We calculated the layer spacing and net spin moment per atom of 14 sheets that contain manganese at the PBE+D3(BJ) level with VASP 6.6.1. The values are listed in the table below.

```
crystal                      form  layer spacing (Å)  net moment per atom (μB)
MnInBiTe4                2 layers            13.4044                     0.688
Mn4TeSe3                 2 layers             5.8951                     0.711
MnC2O6                   2 layers             4.8967                     0.333
VMn3O8                   2 layers             4.5980                     0.832
Mn2FeO6                  2 layers             4.6913                     0.889
MnBi2Te2Se2              2 layers            13.0347                     0.714
MnBi2Te4     parallel, Te over Bi            13.8302                     0.714
Mn3CrO8                  2 layers             4.5748                     0.917
MnBiSbTe4                2 layers            13.3810                     0.714
MnFeTeSe                 2 layers             6.0053                     0.931
Mn2CrO6                  2 layers             4.6511                     0.889
VMn2SbTe5                2 layers            16.2582                     1.270
MnPbI2Cl2                2 layers             6.4464                     0.833
MnAlGaSe4                2 layers            12.8039                     0.626
```

- The values of net spin moment per atom span the interval between 0.333 μB, for MnC2O6, and 1.270 μB, for VMn2SbTe5.
- The data do not reveal any clear connection between the net spin moment per atom and the layer spacing.
- With a net spin moment per atom of 0.711 μB for Mn4TeSe3 and 0.714 μB for MnBi2Te2Se2, the two crystals are almost equal in this respect, but the layer spacing is 5.8951 Å for Mn4TeSe3 and 13.0347 Å for MnBi2Te2Se2.